# Crystals that contain nitrogen and their calculated minimum optical phonon frequency, formation energy and effective hole mass

For 13 crystals that contain nitrogen, the minimum optical phonon frequency, formation energy and effective hole mass were obtained from PBE calculations carried out in VASP, and the results are compiled below.

```
crystal    structure  min. optical phonon at Γ (cm⁻¹)  formation energy (eV/atom)  hole mass (mₑ)
CaZn2N2        P-3m1                           146.91                     -0.3759             0.2
Al5BN6            R3                           245.42                     -1.2458             0.7
RbNbN2          R-3m                          -202.70                     -0.5939             0.3
Al4P3N         P-43m                           154.63                     -0.6464             0.4
YSc2AlN4        P4mm                          -224.13                     -1.5020             0.5
ScAlN2         P-6m2                          -153.20                     -1.3932             0.4
YSc3GaN5         R3m                            80.96                     -1.4365             0.6
ScAlGa2N4         Pm                           139.00                     -0.9418             2.3
InP2N3            Cm                           144.14                     -0.1979             0.6
B4P3N           Pmm2                           265.19                     -0.3293             0.3
Ba2H3S6N       P-62m                           -53.66                     -0.6302             4.2
ScInN2          Pmmn                           106.71                     -0.7666             0.6
SiGe5N8        F-43m                           140.34                     -0.0566             0.7
```

The effective hole masses range from 0.2 mₑ for CaZn2N2 to 4.2 mₑ for Ba2H3S6N. For the crystals considered here, formation energy and effective hole mass vary largely independently of each other. The occurrence of negative values among the tabulated phonon frequencies corresponds to imaginary modes, from which it is concluded that the structure is not stable in this form.